**Band gaps across a set of crystals of space group Imm2 that contain arsenic**

The table below lists the band gaps of 14 crystals of space group Imm2 that contain arsenic, which I calculated with r2SCAN+rVV10 in VASP. The geometries came from an earlier relaxation with r2SCAN. The mean atomic mass was derived from the formula rather than from the runs.

| crystal | band gap (eV) | mean atomic mass (u) |
|---|---|---|
| In3SbAs2 | 0.0 | 102.7 |
| GaIn2Sb2As | 0.0 | 103.0 |
| GeAs2Te2S2 | 0.0 | 77.4 |
| TaNbAsP | 0.0 | 94.9 |
| GaIn2As3 | 0.2 | 87.4 |
| In2B3As5 | 0.3 | 63.7 |
| In5As3P2 | 0.4 | 86.1 |
| AlIn2SbAs2 | 0.4 | 88.0 |
| AlIn4As5 | 0.5 | 86.1 |
| Al2InSbAs2 | 0.9 | 73.4 |
| AlGa2Sb2As | 0.9 | 80.8 |
| Ga5As4P | 1.2 | 67.9 |
| Al2GaAs3 | 1.7 | 58.1 |
| AlGa2AsP2 | 1.8 | 50.5 |

Crystals with a higher mean atomic mass mostly had a smaller band gap. AlIn2SbAs2 and GeAs2Te2S2 did not fit this. The mean atomic mass of AlIn2SbAs2 was higher (88.0 u against 77.4 u), but its band gap was larger, 0.4 eV against 0.0 eV. Taking only the 6 crystals that contain aluminium, I got a mean band gap of 1.0 eV. The others gave a mean of 0.3 eV.